**Table of lattice parameter a, lattice parameter b and band gap for crystals of space group P2_12_12_1**

We look at 7 crystals of space group P2_12_12_1 in this table. The lattice parameter a, lattice parameter b and band gap were calculated with rev-vdW-DF2, using VASP 6.6.1. Unlike the other columns, the mean atomic mass depends only on the formula.

| crystal | a (Å) | b (Å) | mean atomic mass (u) | band gap (eV) |
|---|---|---|---|---|
| SnF2 | 4.6740 | 5.383 | 52.24 | 3.40 |
| TeH2O4 | 4.6651 | 7.809 | 27.66 | 1.49 |
| H2SeO4 | 4.6182 | 8.184 | 20.71 | 3.21 |
| GeF2 | 4.5824 | 5.185 | 36.88 | 4.08 |
| GeH4 | 4.5263 | 7.337 | 15.33 | 5.61 |
| H2SO4 | 4.4089 | 7.882 | 14.01 | 6.03 |
| PHF2 | 4.3532 | 6.223 | 17.49 | 3.30 |

SnF2 has the largest lattice parameter a in the table, at 4.6740 Å. PHF2 has the smallest lattice parameter a, at 4.3532 Å. Compare the lattice parameter a with the mean atomic mass. On the whole, a larger lattice parameter a comes with a higher mean atomic mass. TeH2O4 and GeF2 break the pattern. TeH2O4 has the larger lattice parameter a, at 4.6651 Å against 4.5824 Å. Its mean atomic mass, 27.66 u, is lower than the 36.88 u of GeF2. Compare SnF2 with TeH2O4. The lattice parameter a is almost equal (4.6740 Å and 4.6651 Å). The mean atomic mass is not: 52.24 u for SnF2, 27.66 u for TeH2O4.